## Films with (100) faces compared by work function and surface energy

The table lists work function and surface energy for 10 films with (100) faces, calculated at the PBE level with GPAW.

| crystal | crystal structure | film | work function (eV) | surface energy (J/m²) |
|---|---|---|---|---|
| PdBi2(100) | I4/mmm | 5.0 Å | 3.98 | 0.558 |
| Sr4Bi2O(100) | I4/mmm | 12.6 Å | 2.94 | 0.699 |
| NbMo(100) | Cmmm | 4.8 Å | 3.63 | 2.960 |
| TaWN2(100) | Imm2 | 4.4 Å | 4.05 | 2.569 |
| PtGe(100) | Pnma | 8.7 Å | 4.79 | 1.276 |
| AlNiCu(100) | Imm2 | 9.7 Å | 4.33 | 1.821 |
| NaYZnN2(100) | I4mm | 5.3 Å | 3.42 | 1.296 |
| Mn2SiGe(100) | P2_1 | 9.3 Å | 4.29 | 1.490 |
| Al3In(100) | I4/mmm | 10.5 Å | 4.25 | 0.626 |
| LaCuSb2(100) | P4/nmm | 8.8 Å | 3.72 | 0.751 |

NbMo(100) has the highest surface energy (2.960 J/m²), PdBi2(100) the lowest (0.558 J/m²). Sorting by work function reveals no consistent pattern in the surface energy. Similar work function (3.98 eV for PdBi2(100), 4.05 eV for TaWN2(100)) does not imply similar surface energy here: 0.558 J/m² against 2.569 J/m².